# Calculated transverse speed of sound, basal-plane Drude plasma energy, basal-plane product of resistivity and mean free path and elastic constant C33 of crystals of space group I4mm

Each row of the table below is one of 9 crystals of space group I4mm. The columns give the transverse speed of sound, basal-plane Drude plasma energy, basal-plane product of resistivity and mean free path and elastic constant C33, which we calculated with PBEsol in the unnamed code.

| crystal | transverse speed of sound (km/s) | basal-plane Drude plasma energy (eV) | basal-plane product of resistivity and mean free path (×10⁻¹⁶ Ω m²) | C33 (GPa) |
|---|---|---|---|---|
| TaNbVC3 | 4.74 | 6.6 | 6.8 | 648.15 |
| ScIrSi3 | 2.51 | 4.0 | 19.2 | 258.80 |
| AlCuRu | 2.85 | 5.1 | 6.3 | 230.08 |
| TiAlIr | 2.82 | 3.0 | 15.3 | 185.86 |
| LaGa3Rh | 1.99 | 5.3 | 9.5 | 143.30 |
| SrGa3Pt | 1.99 | 5.9 | 10.7 | 131.92 |
| BaAl2AuGe | 2.40 | 4.3 | 18.1 | 108.50 |
| BaCuSn3 | 1.90 | 5.4 | 16.4 | 90.39 |
| SrMg2InSn | 2.48 | 4.6 | 19.9 | 88.09 |

Next we compared the transverse speed of sound with the elastic constant C33. Crystals with a higher transverse speed of sound mostly had a higher elastic constant C33 as well, though not in every case. Not all crystals followed this. Compared with LaGa3Rh, SrMg2InSn had a higher transverse speed of sound, 2.48 km/s against 1.99 km/s, and still a lower elastic constant C33, 88.09 GPa against 143.30 GPa. The highest transverse speed of sound in the table belonged to TaNbVC3, with 4.74 km/s, and the lowest to BaCuSn3, with 1.90 km/s.